The table lists 8 crystals that contain copper together with their formation energy and density of states near the Fermi level. All values were calculated with LDA in Quantum ESPRESSO.

```
crystal,structure,formation energy (eV/atom),DOS within 0.2 eV of the Fermi level (states/eV per atom)
TiNbCu4,F-43m,0.05,1.65
Ni3CuPt2,P2/m,-0.05,1.55
Nb3AlCu2,P4/mmm,-0.07,0.63
Al4CuRu,Cmmm,-0.36,0.32
Cu2Au,CdI2 type,0.06,0.29
In2CuAgPt4,P4/mmm,-0.35,0.24
InCuAg,P3m1,0.06,0.22
Al3NiCu2,P4/mmm,-0.37,0.21
```

Consider only the 3 crystals that contain aluminium. Their mean formation energy comes to -0.27 eV/atom. The remaining crystals give a mean of -0.05 eV/atom. Sorting by the density of states near the Fermi level does not put the formation energy in any clear order. The two quantities appear unrelated here.